## Band gaps across crystals of space group R-3m

For 17 crystals of space group R-3m, the band gaps were calculated with WC using Quantum ESPRESSO, and the results are collected below. All calculations start from structures that had already been relaxed with PBEsol. Keep in mind that the mean atomic mass comes straight from the formula, not from the calculations.

```
crystal,band gap (eV),mean atomic mass (u)
Mg3ZnO4,3.26,25.3
RbLaS2,2.50,72.1
RbYS2,2.16,59.6
B6Sb,2.03,26.7
RbScS2,1.63,48.6
ScGaN2,1.38,35.7
Sc3In2N5,1.14,43.5
K4ZnP2,1.00,40.5
K4HgAs2,0.76,72.4
GaIn4N5,0.20,59.9
Sr2AlCdHg4,0.00,139.6
CoCu5,0.00,62.8
W4Mo,0.00,166.3
RhRu,0.00,102.0
NbW4,0.00,165.7
Hg4As,0.00,175.5
Sr2CdHg4Sn,0.00,151.1
```

In the series RbScS2 1.63 eV, RbYS2 2.16 eV, RbLaS2 2.50 eV, only one element changes, moving down its group, and the band gap goes up at every step. A larger band gap tends to come with a lower mean atomic mass in this table. RbLaS2 and K4ZnP2 go against this: RbLaS2 has a band gap of 2.50 eV and K4ZnP2 one of 1.00 eV, but the mean atomic mass is 72.1 u for RbLaS2 and 40.5 u for K4ZnP2, so that of RbLaS2 is higher. For the 3 crystals that contain sulfur, the mean band gap is 2.10 eV, while the other crystals average 0.70 eV.